Degree of spin polarisation near the Fermi level, maximum atomic spin moment, Fermi velocity and density of states near the Fermi level across crystals of three elements

The values below are calculated with PBEsol in CP2K 2026.2 and cover the degree of spin polarisation near the Fermi level, maximum atomic spin moment, Fermi velocity and density of states near the Fermi level of 11 crystals of three elements. The calculations start from structures relaxed with PBE.

```
crystal          degree of spin polarisation (%)  max. spin moment of an atom (μB)  mean Fermi velocity (×10⁵ m/s)  DOS within 0.2 eV of the Fermi level (states/eV per atom)
MnCuSe2 (R-3m)                              93.6                              4.39                           7.130                                                       0.26
Fe2PCl (P-4m2)                              72.1                              2.18                           1.881                                                       0.81
MnCrTe2 (R3m)                               97.5                              4.90                           3.696                                                       0.47
TaCrN2 (P-6m2)                              80.5                              0.95                           1.921                                                       0.61
MnCuS2 (R-3m)                               98.4                              4.29                           6.313                                                       0.27
CrMoN2 (R-3m)                               40.0                              2.82                           3.969                                                       0.56
ZrHf2V (Imm2)                               34.2                              1.81                           2.244                                                       1.36
CoCuPt2 (P-6m2)                             61.0                              2.06                           3.635                                                       1.01
MgFeO2 (P4/mmm)                             59.2                              2.79                           4.071                                                       0.41
CaFeO2 (P4/mmm)                             66.2                              2.92                           3.608                                                       0.43
MnCuTe2 (R-3m)                              62.3                              4.45                           7.394                                                       0.32
```

MnCrTe2 has the largest maximum atomic spin moment in the table (4.90 μB), and TaCrN2 has the smallest maximum atomic spin moment (0.95 μB). In most cases, the crystal with the higher density of states near the Fermi level has the smaller maximum atomic spin moment. Compared with MnCuS2, MnCrTe2 has a higher density of states near the Fermi level (0.47 states/eV per atom against 0.27 states/eV per atom) but a larger maximum atomic spin moment (4.90 μB against 4.29 μB), contrary to the trend.